Table of Fermi velocity and density for crystals of two elements

Table lists 21 crystals of two elements with Fermi velocity and density, calculated with BLYP in VASP 6.6.1.

\begin{tabular}{lrrr}
\hline
crystal & structure & mean Fermi velocity (×10⁵ m/s) & density (g/cm³) \\
\hline
Ca3Ga & Fm-3m & 3.77 & 2.51 \\
MgB2 & P6/mmm & 7.96 & 2.61 \\
SiC & Pmma & 7.36 & 2.96 \\
Al3Ni & I4/mmm & 7.11 & 3.92 \\
YSe & zinc blende & 4.71 & 4.08 \\
YB2 & P6/mmm & 5.89 & 4.92 \\
MnB2 & P6/mmm & 4.28 & 5.40 \\
VB & Cmcm & 3.66 & 5.47 \\
YSe & rock salt & 7.54 & 5.50 \\
AlCo & CsCl type & 2.99 & 5.98 \\
HfAl3 & I4/mmm & 6.47 & 5.99 \\
ZrC & rock salt & 5.54 & 6.34 \\
MoB2 & P6/mmm & 5.87 & 7.12 \\
AlRu & CsCl type & 5.25 & 7.56 \\
VRh & CsCl type & 2.72 & 8.65 \\
VRu & CsCl type & 2.67 & 8.93 \\
Nb2Ru & I4/mmm & 3.76 & 9.05 \\
TaB2 & P6/mmm & 8.24 & 11.75 \\
TaB & Cmcm & 6.12 & 13.56 \\
TaC & rock salt & 9.12 & 13.77 \\
CuPt & R-3m & 7.08 & 14.38 \\
\hline
\end{tabular}

In this set, Fermi velocity does not follow density in any clear way. The highest Fermi velocity belongs to TaC (9.12 ×10⁵ m/s) and the lowest to VRu (2.67 ×10⁵ m/s). The 3 crystals that contain vanadium average 3.02 ×10⁵ m/s in Fermi velocity. The others average 6.06 ×10⁵ m/s.

Volumes from BLYP tend to be slightly larger than measured ones, which makes the densities slightly too low.